Computed ionisation energy, minimum direct gap and electron affinity, films with (11-20) faces

Calculated ionisation energy, minimum direct gap and electron affinity for 14 films with (11-20) faces are tabulated here. Method: HSEsol, program: the unnamed code. Structures were relaxed beforehand with PBE.

```
crystal              crystal structure                     film  ionisation energy (eV)  minimum direct gap (eV)  electron affinity (eV)
CsKPtBr3Cl3(11-20)                 R3m                   15.0 Å                    7.53                      2.8                    4.76
AlInO3(11-20)                      R3m                    6.6 Å                    7.57                      3.0                    4.57
Li5Ga5Te8Se2(11-20)                  –  11 Å, Se at the surface                    5.77                      1.4                    4.34
CoAgO2(11-20)                 P6_3/mmc                    4.3 Å                    5.72                      1.4                    4.31
Li5Ga5Te8S2(11-20)                   –   11 Å, S at the surface                    5.74                      1.5                    4.26
Ga3SbAs2(11-20)                   P3m1                   10.4 Å                    5.18                      1.3                    3.94
GaInAs2(11-20)                     R3m                    8.4 Å                    5.36                      1.5                    3.85
Al2Ga2InSb5(11-20)                 R3m                    8.9 Å                    5.09                      1.5                    3.84
AlGa2In2As5(11-20)                 R3m                    8.4 Å                    5.47                      1.7                    3.80
SnPb4Te2Se3(11-20)                 R3m                    8.9 Å                    5.09                      1.5                    3.66
AlIn4Sb3As2(11-20)                 R3m                    4.5 Å                    5.42                      2.0                    3.58
CdHgTeSe(11-20)                   P3m1                    4.5 Å                    6.05                      2.5                    3.51
Si3Sn(11-20)                       R3m         12.2 Å, H-capped                    4.87                      1.4                    3.47
LaAgO2(11-20)                 P6_3/mmc                    9.6 Å                    4.92                      3.6                    1.35
```

The ionisation energy and the electron affinity tend to rise together, with some exceptions. CdHgTeSe(11-20) and Ga3SbAs2(11-20) run against this: CdHgTeSe(11-20) has the higher ionisation energy (6.05 eV against 5.18 eV), yet its electron affinity is smaller, 3.51 eV against 3.94 eV. Al2Ga2InSb5(11-20) and AlIn4Sb3As2(11-20) give one more exception. Although the ionisation energy of AlIn4Sb3As2(11-20) is higher (5.42 eV compared with 5.09 eV), the electron affinity of AlIn4Sb3As2(11-20) is smaller: 3.58 eV compared with 3.84 eV for Al2Ga2InSb5(11-20). A similar ionisation energy does not ensure a similar electron affinity: Si3Sn(11-20) and LaAgO2(11-20) have 4.87 eV and 4.92 eV, yet 3.47 eV and 1.35 eV.